Here we have calculated the maximum zone-centre phonon frequency without LO shift, elastic constant C33 and shear modulus for 7 crystals of space group P3m1 that contain iridium, using PET-OMat-S as the method and UPET as the program, and collected the results in a table.

```
crystal   max. phonon at Γ, no LO shift (cm⁻¹)  C33 (GPa)  shear modulus (GPa)
Al2RhIr                                  349.3      352.1                 52.7
Co3IrRu3                                 277.6      437.6                131.9
Co7Ir3                                   279.1      349.4                111.4
Co2AgIr                                  281.6      272.0                 70.5
Ni2AgIr3                                 265.0      339.5                 86.4
NiCuIr                                   255.5      331.4                 95.9
TiAlIr                                   335.0      291.3                 65.3
```

- Of all the crystals listed, Al2RhIr has the highest maximum zone-centre phonon frequency without LO shift (349.3 cm⁻¹) and NiCuIr the lowest (255.5 cm⁻¹).
- The maximum zone-centre phonon frequency without LO shift and the shear modulus generally move in opposite directions here: where the maximum zone-centre phonon frequency without LO shift is higher, the shear modulus is usually lower.
- An exception can be found in Co3IrRu3 and NiCuIr. With 277.6 cm⁻¹, Co3IrRu3 has a higher maximum zone-centre phonon frequency without LO shift than NiCuIr with 255.5 cm⁻¹, yet its shear modulus (131.9 GPa) is higher than the shear modulus of NiCuIr (95.9 GPa).
- A second exception comes from Co7Ir3 and Ni2AgIr3. Of the two, Co7Ir3 has the higher maximum zone-centre phonon frequency without LO shift, 279.1 cm⁻¹ against 265.0 cm⁻¹, yet its shear modulus of 111.4 GPa is higher than the 86.4 GPa of Ni2AgIr3.